**Table of calculated elastic constant C44 and heat capacity at 300 K for crystals of space group P6_3/mmc**

The following table contains 14 crystals of space group P6_3/mmc. For each, the elastic constant C44 and heat capacity at 300 K were computed with PET-OMAD-S in UPET 0.3.1.

| crystal | C44 (GPa) | isobaric heat capacity at 300 K (J/(K·mol of atoms)) |
|---|---|---|
| SrAgP | 34 | 24 |
| Nb2AsC | 162 | 21 |
| TiBeSi | 123 | 19 |
| Ag | 38 | 25 |
| OsB2 | 195 | 16 |
| BaMg2 | 11 | 25 |
| RbAuTe | 11 | 25 |
| ScInO3 | 64 | 20 |
| Li3N | 48 | 18 |
| LiO | 39 | 19 |
| LiNbS2 | 47 | 22 |
| AlAgO2 | 20 | 19 |
| K3Sb | 4 | 26 |
| KZnSb | 12 | 25 |

No crystal in the table exceeds the elastic constant C44 of OsB2, which is 195 GPa, and none falls below that of K3Sb, which is 4 GPa. A higher elastic constant C44 mostly goes together with a lower heat capacity at 300 K in this table. One departure from the trend concerns LiNbS2 and AlAgO2. With an elastic constant C44 of 47 GPa, LiNbS2 lies above AlAgO2 at 20 GPa, but its heat capacity at 300 K, 22 J/(K·mol of atoms), is higher than that of AlAgO2, 19 J/(K·mol of atoms). Another exception is found for Nb2AsC and Li3N. Although Nb2AsC has the higher elastic constant C44, at 162 GPa against 48 GPa, its heat capacity at 300 K of 21 J/(K·mol of atoms) is higher than the 18 J/(K·mol of atoms) obtained for Li3N.